Each row gives Fermi velocity and minimum optical phonon frequency for one of 11 crystals of two elements. The values come from r2SCAN calculations in the unnamed plane-wave code.

```
crystal   structure  mean Fermi velocity (×10⁵ m/s)  min. optical phonon at Γ (cm⁻¹)
TiCu           R-3m                           3.330                              111
AgMo3        P4/mmm                           3.565                              141
Al3Mo        I4/mmm                           3.602                              204
TiW2           Fmmm                           4.680                              122
TiIr3    Cu3Au type                           4.880                              130
Hf2Ag        I4/mmm                           4.984                              106
LaCd2        P6/mmm                           5.137                               74
NiW3     Cu3Au type                           5.504                              152
PtBi      NiAs type                           9.501                               67
CuAu2        I4/mmm                          11.047                               71
AlSb           R-3m                          14.026                               53
```

- The highest minimum optical phonon frequency is found for Al3Mo, with 204 cm⁻¹. The lowest is found for AlSb, with 53 cm⁻¹.
- Crystals with a higher minimum optical phonon frequency mostly have a lower Fermi velocity.
- The tendency does not hold for NiW3 and TiCu. Here NiW3 has the higher minimum optical phonon frequency, 152 cm⁻¹ against 111 cm⁻¹, but a higher Fermi velocity, 5.504 ×10⁵ m/s against 3.330 ×10⁵ m/s.